# Crystals of space group R-3m that contain silicon: transverse speed of sound and density

This table gives 12 crystals of space group R-3m that contain silicon with their transverse speed of sound and density, calculated in UPET with PET-OMat-S.

```
crystal,transverse speed of sound (km/s),density (g/cm³)
Si5SnN8,6.6,4.75
HfSi5N8,5.9,5.47
ZrNiSi4,3.7,4.57
Zr2Si3GeN8,3.6,5.07
Co4RuSi10,3.5,5.14
AlFe6Si,3.2,7.19
TaNiSi4,3.1,6.51
CoRu3Si8,2.6,5.54
FePtSi4,2.6,6.94
Ta2Nb2WSi5,2.4,8.55
CoPt3Si8,1.7,7.79
LaPt2Si,1.7,11.25
```

Similar density, different transverse speed of sound: HfSi5N8 at 5.47 g/cm³ and 5.9 km/s, CoRu3Si8 at 5.54 g/cm³ and 2.6 km/s. Crystals with a higher density mostly have a lower transverse speed of sound, with some exceptions. One exception: the density of AlFe6Si is higher than that of CoRu3Si8, 7.19 g/cm³ against 5.54 g/cm³, yet its transverse speed of sound, 3.2 km/s, is higher than 2.6 km/s. Mean transverse speed of sound: 5.4 km/s for the 3 crystals that contain nitrogen, 2.7 km/s for the others.